**Calculated defect formation energy and maximum gap near the Fermi level of lead vacancies**

The defect formation energy and maximum gap near the Fermi level given here for 14 lead vacancies were obtained by calculation, with r2SCAN as the method and GPAW 26.7.0 as the code.

| crystal | crystal structure | defect | defect formation energy (eV) | max. gap near the Fermi level (eV) |
|---|---|---|---|---|
| Pb3TeSe2 | P2/m | Pb vacancy (site 4 of 4), cell of 23 atoms | 2.3 | 0.74 |
| ZrTi2Pb3O9 | Pm | Pb vacancy (6-fold site), cell of 29 atoms | 4.1 | 1.33 |
| SnPb2Se3 | P-3m1 | Pb vacancy, cell of 23 atoms | 1.4 | 0.28 |
| CdPbTeSe | R3m | Pb vacancy, cell of 27 atoms | 1.9 | 0.78 |
| Pb4Te2SeS | Pmm2 | Pb vacancy (site 3 of 4), cell of 31 atoms | 2.4 | 0.67 |
| PbSnS2 | Amm2 | Pb vacancy, cell of 23 atoms | 2.1 | 1.00 |
| Pb2TeSe | Cm | Pb vacancy (site 6 of 6), cell of 23 atoms | 2.3 | 0.92 |
| SnPb4Te3Se2 | R3m | Pb vacancy (site 2 of 4), cell of 29 atoms | 1.8 | 0.99 |
| WMoPb2O8 | I-4 | Pb vacancy (site 2 of 2), cell of 23 atoms | 5.7 | 1.64 |
| SnPb4S5 | Immm | Pb vacancy (site 2 of 2), cell of 29 atoms | 1.3 | 0.64 |
| PbHBrO | Pnma | Pb vacancy, cell of 31 atoms | 4.8 | 3.16 |
| SnPb4TeSe4 | Cm | Pb vacancy (site 4 of 4), cell of 29 atoms | 1.8 | 0.80 |
| Sn2Pb3Te4Se | R3m | Pb vacancy (site 2 of 3), cell of 29 atoms | 1.5 | 0.81 |
| Pb5Se2S3 | R-3m | Pb vacancy (site 3 of 3), cell of 29 atoms | 2.4 | 0.92 |

Across the table, crystals with a higher defect formation energy mostly have a larger maximum gap near the Fermi level as well, although the link is not strict. The comparison between the Pb vacancy in Pb4Te2SeS and the Pb vacancy in SnPb4Te3Se2 departs from this pattern, since the Pb vacancy in Pb4Te2SeS has the higher defect formation energy, 2.4 eV against 1.8 eV, while its maximum gap near the Fermi level is smaller, 0.67 eV against 0.99 eV. Of the crystals in the table, the Pb vacancy in WMoPb2O8 has the highest defect formation energy, at 5.7 eV, and the Pb vacancy in SnPb4S5 the lowest defect formation energy, at 1.3 eV.

All defects are treated as neutral, with energies given for atoms exchanged with the pure elements.